# Fermi velocity, lattice parameter a and density of states near the Fermi level calculated for crystals with the Heusler structure

The table below lists the Fermi velocity, lattice parameter a and density of states near the Fermi level of 15 crystals with the Heusler structure, all calculated with LDA in GPAW.

\begin{tabular}{lrrr}
\hline
crystal & mean Fermi velocity (×10⁵ m/s) & a (Å) & DOS within 0.2 eV of the Fermi level (states/eV per atom) \\
\hline
LiGaAg2 & 12.6 & 6.164 & 0.26 \\
Li2AuBi & 10.9 & 6.475 & 0.30 \\
Li2AlAg & 10.7 & 6.099 & 0.29 \\
AuPd2Bi & 8.1 & 6.518 & 0.35 \\
MgCu2Ge & 7.7 & 5.994 & 0.25 \\
Li2AgBi & 7.6 & 6.513 & 0.30 \\
Li2CuBi & 7.4 & 6.320 & 0.33 \\
MgZnPd2 & 7.0 & 6.067 & 0.42 \\
ScGaPd2 & 6.2 & 6.232 & 0.48 \\
LuPd2Sb & 5.6 & 6.580 & 0.28 \\
Al2NiMo & 3.8 & 5.926 & 0.83 \\
Ti2CuMo & 3.7 & 6.088 & 0.77 \\
Li2TiAl & 3.5 & 6.070 & 0.55 \\
TaNbRu2 & 3.1 & 6.229 & 1.51 \\
VGaNi2 & 2.3 & 5.673 & 0.89 \\
\hline
\end{tabular}

In most cases, a higher Fermi velocity goes together with a lower density of states near the Fermi level. An exception is AuPd2Bi: its Fermi velocity (8.1 ×10⁵ m/s) is higher than that of LuPd2Sb (5.6 ×10⁵ m/s), yet its density of states near the Fermi level, 0.35 states/eV per atom, is higher than that of LuPd2Sb (0.28 states/eV per atom). A further counterexample is given by Li2AuBi relative to MgCu2Ge. Here the higher Fermi velocity belongs to Li2AuBi (10.9 ×10⁵ m/s vs. 7.7 ×10⁵ m/s), and yet Li2AuBi has a higher density of states near the Fermi level, 0.30 states/eV per atom as opposed to 0.25 states/eV per atom.